We calculated the band gaps of 8 crystals that contain oxygen with GLLB-SC, using GPAW 26.7.0, and collected the results in the table. The crystal structures were relaxed beforehand with another method, r2SCAN. Unlike the other columns, the mean atomic mass comes from the chemical formula, not from the calculations.

| crystal | structure | band gap (eV) | mean atomic mass (u) |
|---|---|---|---|
| SiGeSnO6 | P1 | 5.96 | 35 |
| Sr2SiO4 | I4/mmm | 7.81 | 38 |
| Mg4SiGeO8 | P3m1 | 7.27 | 23 |
| Ba2PbO4 | I4/mmm | 2.69 | 78 |
| HfSiO4 | I4_1/amd | 8.83 | 45 |
| TaVO5 | Pnma | 3.86 | 45 |
| HfO2 | I4_1/amd | 7.59 | 70 |
| Li2TaNbO6 | R3 | 6.15 | 38 |

In this table, band gap and mean atomic mass show no clear relation. Start with the extremes: the band gap is largest for HfSiO4, at 8.83 eV, and smallest for Ba2PbO4, at 2.69 eV. Averaged over the 4 crystals that contain silicon, the band gap is 7.47 eV. The remaining crystals average 5.07 eV.